Results for point defects in crystals that contain oxygen: distance to the site's neighbours and change in volume per atom

The following table lists 12 point defects in crystals that contain oxygen together with their distance to the site's neighbours and change in volume per atom, values that were obtained from PBEsol calculations carried out in the unnamed plane-wave code.

| crystal | crystal structure | defect | mean distance to neighbours (Å) | change in volume (%) |
|---|---|---|---|---|
| V2Mn2O7 | C2/m | N-doped, cell of 33 atoms | 1.817 | -1.35 |
| Ca2SnO4 | Pbam | As-doped, cell of 28 atoms | 2.648 | 6.26 |
| Th2SiGeO8 | I-4m2 | In-doped, cell of 48 atoms | 2.008 | 1.65 |
| MgO2 | Pa-3 | 3.12% B | 1.266 | 1.79 |
| SrRu2O6 | P-31m | N-doped, cell of 27 atoms | 1.805 | 0.07 |
| LiNbO3 | R3c | Pt-doped, cell of 70 atoms | 2.303 | 1.08 |
| BaZrO3 | I4/mcm | Y-doped, cell of 40 atoms | 2.204 | 1.62 |
| MgZnO2 | P3m1 | 5.56% N | 1.984 | 0.21 |
| ScInCdO4 | R3m | Cl-doped, cell of 28 atoms | 2.339 | 4.43 |
| ScTaO4 | Pnc2 | La-doped, cell of 24 atoms | 2.351 | 4.73 |
| ZnWO4 | P2/c | Mo-doped, cell of 24 atoms | 1.943 | -0.21 |
| Ti2FeCuO6 | R3 | Ta-doped, cell of 40 atoms | 1.992 | 1.54 |

The largest distance to the site's neighbours in the table is found for As-doped Ca2SnO4, namely 2.648 Å, and the smallest for MgO2 with 3.12% B, namely 1.266 Å. As a rough tendency, rather than a strict rule, the distance to the site's neighbours is larger for those crystals whose change in volume per atom is larger. MgO2 with 3.12% B runs against this tendency: its change in volume per atom of 1.79 % is larger than that of Pt-doped LiNbO3 (1.08 %), yet its distance to the site's neighbours, 1.266 Å, is smaller than the 2.303 Å found for Pt-doped LiNbO3.